## Crystals that contain niobium: calculated mean nearest-neighbour distance and formation energy

The table below lists the mean nearest-neighbour distance and formation energy of 15 crystals that contain niobium, which I calculated with LDA in SIESTA 5.4.2. The mean atomic mass did not need a calculation and simply followed from the chemical formula.

```
crystal     structure  mean atomic mass (u)  mean nearest-neighbour distance (Å)  formation energy (eV/atom)
NbO             Pm-3m                    54                                2.084                      -2.446
NbBi           I4_1md                   151                                2.853                       0.283
NbMo3Se4S4         Pm                    69                                2.441                      -0.984
Ta3NbV2N6          P3                    68                                2.010                      -1.763
Ta5NbN3            Cm                   116                                2.125                      -1.354
ScNbO4             Pc                    34                                1.980                      -3.573
Hf4TiNbN6        P3m1                    78                                2.195                      -2.275
ScNbSe4         P-6m2                    76                                2.636                      -0.985
Nb3O7F           Cmmm                    37                                1.955                      -3.219
Rb2TaNbO6       Fm-3m                    54                                2.161                      -2.987
Ti2NbN3        I4/mmm                    38                                2.084                      -2.156
TaNbGe2          R-3m                   105                                2.585                      -0.048
NbCrTe4          P2/m                   109                                2.693                      -0.217
TiTaNbN3         C2/m                    61                                2.127                      -1.893
Nb3Ag2TeS6       Amm2                    68                                2.459                      -1.066
```

Crystals with a higher formation energy mostly had a larger mean nearest-neighbour distance as well. Ta3NbV2N6 and Rb2TaNbO6 did not fit this. The formation energy of Ta3NbV2N6 was higher (-1.763 eV/atom against -2.987 eV/atom), but its mean nearest-neighbour distance was smaller, 2.010 Å against 2.161 Å. In terms of mean nearest-neighbour distance, NbBi was at the top with 2.853 Å and Nb3O7F at the bottom with 1.955 Å.